The table below lists maximum gap near the Fermi level and defect formation energy for 9 point defects in crystals that contain sulfur. These are calculated values, obtained with PBEsol using Quantum ESPRESSO.

```
crystal    crystal structure                                                                                         defect  max. gap near the Fermi level (eV)  defect formation energy (eV)
Cd4SeS3                 P3m1                                                             S-on-Se antisite, cell of 32 atoms                                0.74                         -0.18
Cd2SeS                 P-4m2                    Se-on-S antisite, +1.5% biaxial strain in the (001) plane, cell of 32 atoms                                0.58                          0.12
Zn2CdHgS4               P3m1  S vacancy (next to 3 Hg and 1 Zn), +2.4% biaxial strain in the (0001) plane, cell of 31 atoms                                0.93                          1.76
Ge2SeS                     –                                                     Ge-on-Se antisite, sheet, cell of 32 atoms                                0.61                          2.06
Zn2BeS3                 P3m1                                                              Be interstitial, cell of 25 atoms                                0.98                          3.38
ZnCd2HgS4               P3m1                                                                   Zn vacancy, cell of 31 atoms                                0.74                          3.66
ZnS                      R3m                                                      S vacancy (site 5 of 5), cell of 29 atoms                                2.04                          3.69
Li3BS3                  Pnma                                                      S vacancy (site 1 of 2), cell of 27 atoms                                1.66                          3.90
MgZn2BeS4                R3m                                                     Zn vacancy (site 1 of 2), cell of 31 atoms                                2.66                          4.11
```

If you compare defect formation energies and maximum gaps near the Fermi level, the crystals with the higher defect formation energies mostly also have the larger maximum gaps near the Fermi level. The trend does not hold everywhere. The Ge-on-Se antisite in Ge2SeS has a higher defect formation energy than the S-on-Se antisite in Cd4SeS3 (2.06 eV vs. -0.18 eV), and still its maximum gap near the Fermi level (0.61 eV) is smaller than that of the S-on-Se antisite in Cd4SeS3 (0.74 eV). The mean maximum gap near the Fermi level is 0.64 eV for the 3 crystals that contain selenium and 1.50 eV for all the others. Atoms are exchanged with the pure elements in these defect energies, and all defects are neutral.